For 17 point defects in crystals that contain phosphorus, change in volume per atom and distance to the site's neighbours were computed using LDA in SIESTA, and the results are collected below.

```
crystal	crystal structure	defect	change in volume (%)	mean distance to neighbours (Å)
GaIn3P4	P-43m	12.5% Te	5.53	2.795
Ca2Sc2P2C	P-6m2	12.5% Ge	0.93	2.791
Ga2In4Sb3P3	Pmm2	12.5% Cd	-0.76	2.724
GaIn3SbP3	Pmm2	8.33% Sn	0.48	2.715
Ga3In4AsP6	Cm	12.5% Pb	1.73	2.675
GaIn2BiP2	P3m1	12.5% Se, −1% biaxial strain in the (0001) plane	1.34	2.672
Ga5As4P	R3m	25% Bi	7.48	2.634
In5SbP4	I-4m2	25% S	2.69	2.609
TaNbP2	Cm	16.7% Mo	-0.88	2.479
GaInSbP	P3m1	11.1% Si	-0.46	2.475
Al3SbAsP	P3m1	3.7% Si	-0.40	2.475
Ga4As3P	P-43m	S-doped, cell of 32 atoms	1.29	2.466
Al5GaAs2P4	P3m1	20% Zn	-0.92	2.410
CdSnP2	I-42d	Ge-doped, cell of 40 atoms	-1.17	2.355
Al2PN	R3m	14.3% S	-0.91	2.289
InP	zinc blende	Re-doped, cell of 32 atoms	-1.78	2.275
SiP2	Pa-3	B-doped, cell of 24 atoms	-1.77	2.086
```

At 2.795 Å, the distance to the site's neighbours of GaIn3P4 with 12.5% Te is the largest in the set, while B-doped SiP2 sits at the bottom with 2.086 Å. Broadly, where the distance to the site's neighbours is larger, the change in volume per atom is larger too. Ca2Sc2P2C with 12.5% Ge and Ga5As4P with 25% Bi go against this: Ca2Sc2P2C with 12.5% Ge has the larger distance to the site's neighbours (2.791 Å against 2.634 Å), yet its change in volume per atom is smaller, 0.93 % against 7.48 %. Here too the tendency breaks down. With 2.724 Å, Ga2In4Sb3P3 with 12.5% Cd has a larger distance to the site's neighbours than In5SbP4 with 25% S (2.609 Å). Its change in volume per atom of -0.76 % is nonetheless smaller than the 2.69 % found for In5SbP4 with 25% S. Averaged over the 9 crystals that contain gallium, the distance to the site's neighbours is 2.618 Å, against 2.420 Å for the rest.